All the values in the table below come from calculations, not measurements: PBEsol in CP2K 2026.2 was used to work out the maximum shift of a host atom, outward shift of the neighbours and defect formation energy of 10 point defects in crystals that contain lead.

```
crystal     crystal structure                                                               defect  max. shift of a host atom (Å)  mean outward shift of neighbours (Å)  defect formation energy (eV)
PbTe                rock salt                                         Te vacancy, cell of 31 atoms                          0.488                                -0.105                           1.4
PbClF                  P4/nmm                                         Pb vacancy, cell of 23 atoms                          0.403                                 0.247                           5.8
Ge2PbC3                  P3m1                           Ge vacancy (site 2 of 2), cell of 23 atoms                          0.358                                 0.093                           3.7
SnPb5Se2S4               Cmmm                     S-on-Pb antisite (site 3 of 3), cell of 24 atoms                          0.253                                 0.067                           2.9
SnPb3S4                P4/mmm                  S vacancy (next to 5 Pb and 1 Sn), cell of 31 atoms                          0.240                                -0.075                           2.1
SnPbO3       cubic perovskite                                         Pb vacancy, cell of 39 atoms                          0.170                                 0.170                           4.2
Ge3PbTe4                   Cm                    Pb-on-Te antisite (site 2 of 3), cell of 24 atoms                          0.121                                -0.039                           1.7
PbSe                   I4/mmm  Se vacancy, +1% biaxial strain in the (001) plane, cell of 31 atoms                          0.070                                -0.061                           2.2
Au2Pb             cubic Laves                                         Au vacancy, cell of 23 atoms                          0.070                                -0.027                           0.7
Pb4Se3S                  Pmmm                                          S vacancy, cell of 31 atoms                          0.042                                -0.030                           2.2
```

- As a rule, crystals with a larger outward shift of the neighbours also have a higher defect formation energy, though there are exceptions.
- Compared with the S vacancy in SnPb3S4, the Au vacancy in Au2Pb has the larger outward shift of the neighbours (-0.027 Å against -0.075 Å), yet its defect formation energy of 0.7 eV is lower than the 2.1 eV of the S vacancy in SnPb3S4.
- The defect formation energy ranges from 0.7 eV for the Au vacancy in Au2Pb up to 5.8 eV for the Pb vacancy in PbClF.

Each defect is neutral, and its energy is given for atoms exchanged with the pure elements.